Point defects in crystals that contain selenium: maximum atomic spin moment and substitution energy

Here the maximum atomic spin moment and substitution energy of 7 point defects in crystals that contain selenium are shown. Each value was calculated in the unnamed plane-wave code, with r2SCAN+D3(BJ) as the method.

```
crystal     crystal structure                      defect  max. spin moment of an atom (μB)  substitution energy (eV)
Sb2TeSe2                  R3m  Ti-doped, cell of 35 atoms                               0.9                     -1.90
Cu3PSe4                 I-42m  Mo-doped, cell of 40 atoms                               0.9                     -0.45
Ga2AgAsSe2              I-4m2  Sn-doped, cell of 30 atoms                               0.2                      1.33
GaSe                 P6_3/mmc  Fe-doped, cell of 32 atoms                               3.6                      1.72
ZrHf3Se3S5                 Cm   V-doped, cell of 24 atoms                               1.3                      2.90
WSe2                 P6_3/mmc  Ni-doped, cell of 54 atoms                               1.3                      3.61
MgSe                rock salt  Bi-doped, cell of 54 atoms                               0.3                      4.31
```

If the maximum atomic spin moment and the substitution energy of the crystals are compared, no clear pattern is found. The substitution energy ranges from -1.90 eV for Ti-doped Sb2TeSe2 to 4.31 eV for Bi-doped MgSe. Neutral defects are assumed, and the defect energies are calculated for atoms exchanged with the pure elements.